## Crystals of space group P-3m1: basal-plane Drude plasma energy and maximum zone-centre phonon frequency without LO shift

This data set lists the basal-plane Drude plasma energy and maximum zone-centre phonon frequency without LO shift of 15 crystals of space group P-3m1, all calculated with PBEsol in the unnamed plane-wave code.

```
crystal     basal-plane Drude plasma energy (eV)  max. phonon at Γ, no LO shift (cm⁻¹)
Ag2AuSb                                    8.154                                   162
InAuPd2Sn2                                 6.849                                   166
LaAl2Ga2                                   4.369                                   279
InAg                                       8.939                                   161
TaVC2                                      4.020                                   658
Nb2VC3                                     5.616                                   651
Hf2TaC2N                                   6.327                                   654
CoAuSn2                                    6.583                                   232
CuPdSn2                                    7.761                                   223
HfMo2C3                                    5.082                                   667
AgSn                                       9.280                                   152
Al3Ni2Ru                                   5.030                                   369
Al2CuRu3                                   4.932                                   352
Y3Mg2Sn                                    2.185                                   235
TiTaN2                                     5.426                                   551
```

There is a tendency, with some exceptions, for the maximum zone-centre phonon frequency without LO shift to be lower in crystals where the basal-plane Drude plasma energy is higher. Compare Hf2TaC2N with Y3Mg2Sn. Although Hf2TaC2N has the higher basal-plane Drude plasma energy (6.327 eV, against 2.185 eV for Y3Mg2Sn), its maximum zone-centre phonon frequency without LO shift of 654 cm⁻¹ is higher than the 235 cm⁻¹ of Y3Mg2Sn.